# Volume per atom, density of states near the Fermi level and formation energy computed for crystals that contain zirconium

For 15 crystals that contain zirconium, the volume per atom, density of states near the Fermi level and formation energy were calculated at the PBEsol level using VASP. The results are collected in the following table. Note on the columns: the mean atomic mass is obtained from the formula, not from the calculations.

| crystal | structure | volume per atom (Å³) | DOS within 0.2 eV of the Fermi level (states/eV per atom) | formation energy (eV/atom) | mean atomic mass (u) |
|---|---|---|---|---|---|
| ZrTa3C4 | Cmmm | 11.341 | 0.302 | -0.761 | 85.3 |
| Zr5CN4 | C2/m | 12.006 | 0.302 | -1.789 | 52.4 |
| Zr2Hf2TiN5 | Immm | 11.180 | 0.330 | -1.942 | 65.7 |
| ZrSi2O | Cmmm | 14.565 | 0.330 | -0.874 | 40.8 |
| ZrGeSb | P4/nmm | 20.576 | 0.346 | -0.681 | 95.2 |
| ZrTaN2 | P4/mmm | 11.090 | 0.399 | -1.510 | 75.0 |
| ZrAgSi2 | P4/nmm | 16.543 | 0.407 | -0.458 | 63.8 |
| Zr2Hf2CN2 | R3m | 13.533 | 0.410 | -1.398 | 82.8 |
| Zr2Ti3N5 | I4/mmm | 10.451 | 0.415 | -1.888 | 39.6 |
| ZrHf3N2 | Amm2 | 15.196 | 0.436 | -1.406 | 109.1 |
| ZrTiSi2 | Cmmm | 15.832 | 0.540 | -0.597 | 48.8 |
| ZrTi2CoSi4 | Pm | 14.872 | 0.597 | -0.651 | 44.8 |
| ZrV2MoSi4 | Pmm2 | 14.492 | 0.654 | -0.348 | 50.2 |
| Zr4AlSn | P-6m2 | 20.721 | 0.809 | -0.461 | 85.1 |
| Zr2TiN | P6_3/mmc | 16.351 | 0.901 | -0.921 | 61.1 |

At one end of the volume per atom range stands Zr4AlSn with 20.721 Å³. At the other end stands Zr2Ti3N5 with 10.451 Å³. In general, the larger the volume per atom, the higher the formation energy, although the trend is not strict. An exception: ZrGeSb has a larger volume per atom than ZrV2MoSi4 (20.576 Å³ and 14.492 Å³), but the formation energy of ZrGeSb, -0.681 eV/atom, is lower than that of ZrV2MoSi4, -0.348 eV/atom. Another counterexample follows from the values for ZrHf3N2 and ZrTa3C4. The volume per atom is 15.196 Å³ for ZrHf3N2 and 11.341 Å³ for ZrTa3C4, and the formation energy is -1.406 eV/atom for ZrHf3N2 and -0.761 eV/atom for ZrTa3C4, so ZrHf3N2 has the larger volume per atom but its formation energy is lower.

Whether every crystal in the list can be made is not decided by such calculations. Some of them are purely hypothetical.